We calculated the maximum gap near the Fermi level and maximum atomic spin moment of 6 point defects in crystals that contain oxygen with MGGAC as implemented in VASP 6.6.1, and the values are collected in the table. Before the properties were calculated, each structure had been relaxed at the HSE06 level.

| crystal | crystal structure | defect | max. gap near the Fermi level (eV) | max. spin moment of an atom (μB) |
|---|---|---|---|---|
| SiO2 | I-42d | 25% Bi | 4.072 | 0.3 |
| MgO | rock salt | 12.5% Nb | 3.954 | 2.1 |
| In2Si2O7 | C2/m | Ga-doped, cell of 44 atoms | 2.947 | 0.4 |
| Sr3V2O8 | R-3m | P-doped, cell of 52 atoms | 1.313 | 0.4 |
| CaSiO3 | cubic perovskite | H-doped, cell of 40 atoms | 3.775 | 0.2 |
| Li2O | Pnma | Cd-doped, cell of 48 atoms | 3.650 | 0.3 |

Among these crystals, the maximum atomic spin moment reached its maximum of 2.1 μB for MgO with 12.5% Nb and its minimum of 0.2 μB for H-doped CaSiO3. The maximum atomic spin moment and the maximum gap near the Fermi level did not show any consistent trend with respect to each other in this set.